### The mean nearest-neighbour distance and effective electron mass of crystals of space group C2

In this section we turn to 13 crystals of space group C2, whose mean nearest-neighbour distance and effective electron mass were calculated with PBEsol using VASP and are set out in the table below.

```
crystal,mean nearest-neighbour distance (Å),electron mass (mₑ)
BiSbS3,2.5633,0.295
GeSnSe2S2,2.3080,0.248
AlGa2As2P,2.3959,0.091
Zn3SiGe2P6,2.3054,0.178
NaAl2Ag3B2S8,2.1246,0.242
K2BiSbO4,2.2012,0.629
YSc2AlSi4O14,1.7113,5.037
Sc3InB2N6,1.7319,0.414
ZrSi2O6,1.6622,0.600
SiSnS4,2.2000,0.639
AlInCdTe2S2,2.4449,0.176
ZrSi2Ge3N8,1.7817,0.346
GeSn3S8,2.3311,0.317
```

The mean nearest-neighbour distance and the effective electron mass tend to run in opposite directions: where the mean nearest-neighbour distance is larger, the effective electron mass is mostly smaller. Compare BiSbS3 and Zn3SiGe2P6. Although the mean nearest-neighbour distance of BiSbS3 is larger (2.5633 Å against 2.3054 Å), its effective electron mass (0.295 mₑ) is larger than the 0.178 mₑ of Zn3SiGe2P6.